# Overview of shear modulus, longitudinal speed of sound, entropy at 298 K and Drude plasma energy for crystals that contain iridium

Here we collect 10 crystals that contain iridium and their shear modulus, longitudinal speed of sound, entropy at 298 K and Drude plasma energy. Every value was calculated with PBEsol, using VASP 6.6.1.

```
crystal              shear modulus (GPa)  longitudinal speed of sound (km/s)  entropy at 298 K (J/(K·mol of atoms))  Drude plasma energy (eV)
Li2GaIr (F-43m)                     43.9                                4.32                                  26.75                       6.6
LaIr2Si2 (I4/mmm)                  108.2                                5.27                                  29.75                       4.0
TaCo2Ir (P4/mmm)                   164.5                                5.68                                  30.84                       4.5
IrRu (WC type)                     180.3                                5.87                                  31.26                       8.1
VIr3 (Cu3Au type)                  238.0                                5.95                                  32.59                       5.5
PdIr (P4/mmm)                      133.1                                5.20                                  35.67                       7.7
CuIr (P4/mmm)                       82.1                                4.74                                  36.74                       7.5
PtIr (P4/mmm)                      140.8                                4.88                                  38.09                       8.6
IrSn2 (fluorite)                    37.4                                4.00                                  40.39                       6.0
LaIr2 (cubic Laves)                 72.9                                4.34                                  42.96                       2.5
```

For these crystals, knowing the shear modulus tells you little about the Drude plasma energy. PtIr comes out with the highest Drude plasma energy, at 8.6 eV, while LaIr2 has the lowest Drude plasma energy, at 2.5 eV.